## Crystals of space group I-42m: formation energy, maximum zone-centre phonon frequency without LO shift and c-axis lattice thermal conductivity at 300 K

The following table gives calculated values of formation energy, maximum zone-centre phonon frequency without LO shift and c-axis lattice thermal conductivity at 300 K for 7 crystals of space group I-42m. All calculations used PET-OMat-S+D3(BJ) and were run in UPET.

| crystal | formation energy (eV/atom) | max. phonon at Γ, no LO shift (cm⁻¹) | c-axis lattice thermal conductivity at 300 K (W/(m K)) |
|---|---|---|---|
| Cu2HgGeTe4 | −0.046 | 227.07 | 1.5 |
| TlAgHg2Te4 | −0.061 | 143.65 | 0.8 |
| CdCu2GeTe4 | −0.101 | 228.18 | 2.5 |
| ZnCu2GeTe4 | −0.110 | 225.76 | 6.7 |
| AlAgHg2Te4 | −0.176 | 302.70 | 0.5 |
| MgCu2GeTe4 | −0.198 | 270.77 | 2.9 |
| Al4Sb2AsP | −0.231 | 386.99 | 25.3 |

The formation energy is highest for Cu2HgGeTe4 and lowest for Al4Sb2AsP, at −0.046 eV/atom and −0.231 eV/atom respectively. As a rule, though not without exception, a crystal with a higher maximum zone-centre phonon frequency without LO shift has a lower formation energy. The trend does not hold for every pair. Cu2HgGeTe4 has the higher maximum zone-centre phonon frequency without LO shift (227.07 cm⁻¹ against 143.65 cm⁻¹), yet its formation energy is higher than that of TlAgHg2Te4 (−0.046 eV/atom against −0.061 eV/atom).